### Calculated ionisation energy and band gap for films that contain nitrogen

Below you'll find ionisation energy and band gap for 9 films that contain nitrogen. These are calculated values (HSE06, run in VASP 6.6.1). The crystal structures were relaxed beforehand with a different method, PBEsol.

```
crystal         crystal structure    film  ionisation energy (eV)  band gap (eV)
YScAlN3(11-20)               P3m1   4.8 Å                     3.9           1.46
ScGaN2(11-20)                 R3m   9.9 Å                     4.9           2.73
ScAlN2(10-10)                R-3m   5.3 Å                     5.0           1.18
Al2PN(11-20)                  R3m  10.3 Å                     5.3           1.57
AlN(110)                rock salt  21.5 Å                     5.4           2.42
ZrNF(110)            half-Heusler   9.1 Å                     5.5           4.07
AlBN2(010)                 Pmc2_1  15.0 Å                     6.0           3.13
TiSiN2O(010)                   Cc   5.8 Å                     6.1           3.14
BN(11-20)                wurtzite   8.9 Å                     7.5           5.27
```

- Going up in band gap, the ionisation energy mostly goes up as well: a larger band gap tends to come with a higher ionisation energy.
- It doesn't hold for ScGaN2(11-20) and Al2PN(11-20). With 2.73 eV against 1.57 eV, ScGaN2(11-20) has the larger band gap of the two, yet its ionisation energy (4.9 eV) is lower than that of Al2PN(11-20) (5.3 eV).
- Taking the 3 crystals that contain scandium as one group, their mean ionisation energy is 4.6 eV, while the other crystals average 6.0 eV.